# Calculated distance to the site's neighbours, substitution energy and change in volume per atom of niobium-doped crystals

The distance to the site's neighbours, substitution energy and change in volume per atom given here for 9 niobium-doped crystals are results of PBEsol calculations run in the unnamed plane-wave code.

| crystal | crystal structure | defect | mean distance to neighbours (Å) | substitution energy (eV) | change in volume (%) |
|---|---|---|---|---|---|
| GeO2 | Pbcn | Nb-doped, cell of 24 atoms | 2.00 | −1.77 | 4.7 |
| K3NaSe2O8 | P-3m1 | Nb-doped, cell of 42 atoms | 1.84 | −3.41 | 2.2 |
| IrO2 | P4_2/mnm | Nb-doped, cell of 24 atoms | 1.98 | −5.20 | 1.7 |
| VIr | P4/mmm | Nb-doped, cell of 32 atoms | 2.74 | 0.05 | 1.1 |
| WSi4C5 | R3m | Nb-doped, cell of 40 atoms | 2.13 | −0.74 | 0.7 |
| Ir | fcc | Nb-doped, cell of 36 atoms | 2.72 | −2.04 | 0.5 |
| TiTaC | Imma | Nb-doped, cell of 24 atoms | 2.18 | 0.35 | 0.3 |
| Y2O3 | C2/m | Nb-doped, cell of 30 atoms | 2.28 | 4.70 | −1.6 |
| ZrHfTi2Se8 | Pmm2 | Nb-doped, cell of 24 atoms | 2.60 | 1.15 | −1.7 |

Most crystals with a higher substitution energy show a smaller change in volume per atom. Compared with Nb-doped IrO2, Nb-doped GeO2 goes against the tendency. Its substitution energy is higher (−1.77 eV against −5.20 eV), but its change in volume per atom is larger (4.7 % against 1.7 %). Among these crystals, the change in volume per atom is largest for Nb-doped GeO2 (4.7 %) and smallest for Nb-doped ZrHfTi2Se8 (−1.7 %).

The defects considered here are neutral. Defect energies are given for exchange of atoms with the pure elements.